**Calculated values of minimum direct gap and effective electron mass for crystals that contain selenium**

I ran MS2 calculations in VASP for 13 crystals that contain selenium, and the table gives the minimum direct gap and effective electron mass that came out of them. Before these calculations, I relaxed the crystal structures with PBE.

```
crystal,structure,minimum direct gap (eV),electron mass (mₑ)
Pb5Te2SeS2,I4mm,0.7,1.51
TaNbSe5,Pmn2_1,0.8,0.78
Pb7SeS6,R3m,1.4,0.52
GeSnTeSe,R3m,0.4,0.34
Pb2SeS,P3m1,1.4,0.32
Ge5Te2SeS2,I4mm,0.6,0.21
ZnHgSiSe4,I-4,1.6,0.17
Zn4SeS3,R3m,1.8,0.16
Pb2SeS,Pmm2,0.6,0.14
Cd7SeS6,R3m,1.0,0.13
MgPbSeS,Pmm2,0.5,0.13
Mg2Zn5CdSe8,R3m,1.4,0.13
Cd4SeS3,R3m,1.0,0.13
```

The 3 crystals that contain tellurium have a mean effective electron mass of 0.69 mₑ, the others one of 0.26 mₑ. As far as this table goes, the minimum direct gap does not follow the effective electron mass in any recognisable way.